# Results for films that contain rhodium: density of states near the Fermi level and work function

For 12 films that contain rhodium, the table reports the density of states near the Fermi level and work function as calculated with r2SCAN in VASP 6.6.1. Before these calculations, a relaxation with PBEsol fixed the crystal structures.

```
crystal            crystal structure                     film  DOS within 0.2 eV of the Fermi level (states/eV per atom)  work function (eV)
Pt2Rh3(001)                        –   9 Å, Pt at the surface                                                       1.46                5.62
Al6Rh5Ru5Ge4(110)                  –  10 Å, Ge at the surface                                                       0.42                4.81
Al2RhRu(110)                  P4/mmm                    4.2 Å                                                       0.82                4.79
TiAlCoRh(110)                   P4mm                    4.2 Å                                                       0.70                4.64
RhGe(100)                       Pnma                   11.3 Å                                                       0.52                4.64
Al3Rh(110)                    P4/mmm                   10.1 Å                                                       0.54                4.57
MnRh2Ge(110)                 Heusler                    6.4 Å                                                       0.56                4.57
CoRh(11-20)                     R-3m                    5.2 Å                                                       0.72                4.39
RhPb(10-10)                   P6/mmm                   11.4 Å                                                       0.55                4.08
Zr2Nb3Rh5(101)                     –  11 Å, Zr at the surface                                                       0.80                4.06
Hf2VRh(110)                   P4/mmm                    4.5 Å                                                       1.06                3.89
Li2GaRh(110)                   F-43m                    8.4 Å                                                       0.41                3.61
```

Of all entries, Pt2Rh3(001) has the highest density of states near the Fermi level (1.46 states/eV per atom) and Li2GaRh(110) the lowest density of states near the Fermi level (0.41 states/eV per atom). Knowing the work function of a crystal here says little about its density of states near the Fermi level. Averaged over the 3 crystals that contain germanium, the density of states near the Fermi level is 0.50 states/eV per atom. The remaining crystals average 0.78 states/eV per atom.